This table holds mean nearest-neighbour distance and minimum direct gap for 6 crystals of space group Fd-3m that contain nitrogen. The values come from PBEsol calculations in VASP. The column for mean atomic mass is derived from the formula alone.

```
crystal,mean nearest-neighbour distance (Å),mean atomic mass (u),minimum direct gap (eV)
ScGaN2,2.16,35.7,1.40
Zr3N4,2.12,47.1,0.68
Sn3N4,2.12,58.9,0.47
Hf3N4,2.10,84.5,0.96
Ge3N4,1.92,39.1,2.13
Si3N4,1.81,20.0,3.31
```

Mean atomic mass and minimum direct gap mostly move in opposite directions here. One exception: Hf3N4 has a higher mean atomic mass than Zr3N4 (84.5 u against 47.1 u), while its minimum direct gap is larger (0.96 eV against 0.68 eV). Series with one element replaced down its group: Si3N4 3.31 eV, Ge3N4 2.13 eV, Sn3N4 0.47 eV. Each step lowers the minimum direct gap.